Table of Fermi velocities for crystals of two elements

For 6 crystals of two elements, the table gives the Fermi velocities as calculated with PBEsol in FLEUR. All structures used here had first been relaxed with PBE. Only the mean atomic mass comes from the formula. It is not an outcome of the calculations.

| crystal | structure | mean atomic mass (u) | mean Fermi velocity (×10⁵ m/s) |
|---|---|---|---|
| AgPb | CsCl type | 158 | 10.8 |
| PdSi | I-4m2 | 67 | 6.9 |
| HgS | rock salt | 116 | 5.4 |
| NiAs | NiAs type | 67 | 5.2 |
| TaAl3 | I4/mmm | 65 | 3.4 |
| Nb2C | CdI2 type | 66 | 3.0 |

The Fermi velocity ranges from 3.0 ×10⁵ m/s for Nb2C to 10.8 ×10⁵ m/s for AgPb. As a tendency, the mean atomic mass is higher in those crystals whose Fermi velocity is higher. PdSi and HgS go against this tendency: PdSi has the higher Fermi velocity of the two (6.9 ×10⁵ m/s against 5.4 ×10⁵ m/s), yet its mean atomic mass, 67 u, is lower than that of HgS, 116 u.